Listed: formation energy and density of 10 crystals that contain silicon. All values were calculated with r2SCAN+rVV10 in the unnamed code.

| crystal | formation energy (eV/atom) | density (g/cm³) |
|---|---|---|
| Si3SnO8 (P3m1) | -2.5248 | 2.378 |
| ScPdSi (P-62m) | -1.0288 | 6.126 |
| Pd2Si (P-62m) | -0.7008 | 9.548 |
| SiGeS4 (P-4m2) | -0.6062 | 2.945 |
| Zn2SiSnP4 (I-4) | -0.3221 | 4.063 |
| Pt4SiGe (P-6m2) | -0.3148 | 16.144 |
| ZrRuSi2Ge2 (C2) | -0.2512 | 7.152 |
| Si3Sn2Pb2C3 (R3m) | 0.3382 | 7.003 |
| Si7C9 (Pmm2) | 0.8047 | 2.384 |
| CdSiN2 (P-6m2) | 0.9604 | 4.947 |

The formation energy does not follow the density in any clear way here. The density ranges from 2.378 g/cm³ for Si3SnO8 to 16.144 g/cm³ for Pt4SiGe.